Films that contain mercury and their surface energy and mean nearest-neighbour distance

Here we have 8 films that contain mercury, and for each one the table lists the surface energy and mean nearest-neighbour distance, which we calculated with SevenNet-0 in SevenNet 0.13.0.

```
crystal          crystal structure    film  surface energy (J/m²)  mean nearest-neighbour distance (Å)
Hg5TeSe4(100)                I-4m2   4.4 Å                   0.05                                 2.62
HgTe(110)              zinc blende   7.0 Å                   0.10                                 2.82
HgZnTe2(110)                 I-42d  11.1 Å                   0.14                                 2.69
ZnHgS2(11-20)                 P3m1   7.9 Å                   0.18                                 2.37
CdHgSeS(11-20)                 R3m   6.5 Å                   0.24                                 2.56
Ag2HgGeSe4(100)              I-42m   8.8 Å                   0.28                                 2.47
Zn3HgS4(010)                    Cm   9.6 Å                   0.30                                 2.35
Zn4HgS5(11-20)                 R3m   5.8 Å                   0.37                                 2.32
```

A crystal with a larger mean nearest-neighbour distance here usually has a lower surface energy, though it isn't a strict rule. Against the trend, HgTe(110) has a larger mean nearest-neighbour distance than Hg5TeSe4(100), 2.82 Å against 2.62 Å, and a surface energy that is higher, 0.10 J/m² against 0.05 J/m². The 3 crystals that contain tellurium have a mean surface energy of 0.10 J/m², and the rest have one of 0.27 J/m².